Mean nearest-neighbour distance, density and band gap for a set of crystals of space group C2 that contain oxygen

Calculations with PBEsol in VASP have given us the mean nearest-neighbour distance, density and band gap of 11 crystals of space group C2 that contain oxygen, which are set out in the table below. No calculation stands behind the mean atomic mass, which we obtained from the formula of each crystal.

| crystal | mean nearest-neighbour distance (Å) | density (g/cm³) | mean atomic mass (u) | band gap (eV) |
|---|---|---|---|---|
| KInH2O2 | 1.48 | 3.8 | 31 | 0.204 |
| Ge2CO6 | 1.55 | 4.2 | 28 | 3.661 |
| ZnSi2SnO7 | 1.70 | 4.7 | 32 | 3.027 |
| HfSiGeSnO8 | 1.73 | 3.8 | 44 | 3.359 |
| GePb2O6 | 1.94 | 8.2 | 65 | 0.283 |
| LuYSc2Ta4O16 | 1.96 | 8.1 | 56 | 3.743 |
| Y2TaNbO8 | 1.96 | 6.6 | 48 | 3.626 |
| Y2NbSbO8 | 1.97 | 5.9 | 43 | 2.611 |
| Nb2Pb3O8 | 1.98 | 7.6 | 72 | 2.905 |
| MgZn2Cd3O6 | 2.04 | 5.9 | 49 | 0.277 |
| Na4IrRuO6 | 2.10 | 6.0 | 40 | 0.160 |

On the whole, crystals with a higher mean atomic mass also tend to have a higher density, although the trend is not without exceptions. This tendency does not hold everywhere. HfSiGeSnO8 has a higher mean atomic mass than ZnSi2SnO7 (44 u against 32 u), yet its density of 3.8 g/cm³ is lower than the 4.7 g/cm³ of ZnSi2SnO7. The comparison between HfSiGeSnO8 and ZnSi2SnO7 is decided by the space each atom occupies. The atoms of HfSiGeSnO8 are heavier, but with a volume per atom of 18.98 Å³ against 11.36 Å³ they are spread out enough that HfSiGeSnO8 ends up the less dense crystal, since density is the mean atomic mass divided by the volume per atom.